Using PBEsol as implemented in VASP, the mean nearest-neighbour distance and density of states near the Fermi level of 21 crystals of space group Pm were calculated. The results are shown below. The mean atomic mass is included for comparison. It follows from the formula and was not calculated.

| crystal | mean nearest-neighbour distance (Å) | DOS within 0.2 eV of the Fermi level (states/eV per atom) | mean atomic mass (u) |
|---|---|---|---|
| NaAgH2O2 | 1.4434 | 0.053 | 27 |
| HfSi3Ge2C2 | 2.0324 | 0.150 | 54 |
| Co3PdSi2Ge2 | 2.3030 | 0.380 | 61 |
| HfCo2NiSi4 | 2.3329 | 0.540 | 58 |
| Ni3Pt3Si2Ge | 2.3422 | 0.245 | 99 |
| Ni3PtSiGe3 | 2.3465 | 0.327 | 77 |
| CoNiPd2Si2Sn2 | 2.3803 | 0.286 | 78 |
| NiPd3Si3Ge | 2.3857 | 0.274 | 67 |
| TiPtRu2Si4 | 2.4191 | 0.310 | 70 |
| HfNb2NiSi4 | 2.4211 | 0.386 | 67 |
| NiPd2IrGe4 | 2.4311 | 0.281 | 94 |
| Pt3RuSi2Ge2 | 2.4438 | 0.221 | 111 |
| Co6NiRh | 2.4449 | 1.186 | 64 |
| VPtSiGe | 2.4623 | 0.623 | 87 |
| ZrNiPt2Ge4 | 2.4759 | 0.505 | 104 |
| Co2Pd3Pt2Si | 2.5550 | 0.954 | 107 |
| AlCu2Ag | 2.5697 | 0.282 | 65 |
| Ni3CuAg2Sn2 | 2.5727 | 0.483 | 87 |
| ZrTaSiGe | 2.5858 | 0.476 | 93 |
| CuAg4AuSn4 | 2.7639 | 0.321 | 117 |
| In4Ag3Bi | 2.8757 | 0.363 | 124 |

The mean nearest-neighbour distance ranges from 1.4434 Å for NaAgH2O2 to 2.8757 Å for In4Ag3Bi. In general, the mean atomic mass tends to be higher where the mean nearest-neighbour distance is larger, though not in every case.

For AlCu2Ag (mean nearest-neighbour distance 2.5697 Å, mean atomic mass 65 u) and Ni3Pt3Si2Ge (mean nearest-neighbour distance 2.3422 Å, mean atomic mass 99 u), the tendency fails: the larger mean nearest-neighbour distance belongs to AlCu2Ag, yet its mean atomic mass is lower. A similar mean nearest-neighbour distance does not mean a similar mean atomic mass here: Co6NiRh and ZrNiPt2Ge4 have mean nearest-neighbour distances of 2.4449 Å and 2.4759 Å, but mean atomic masses of 64 u and 104 u.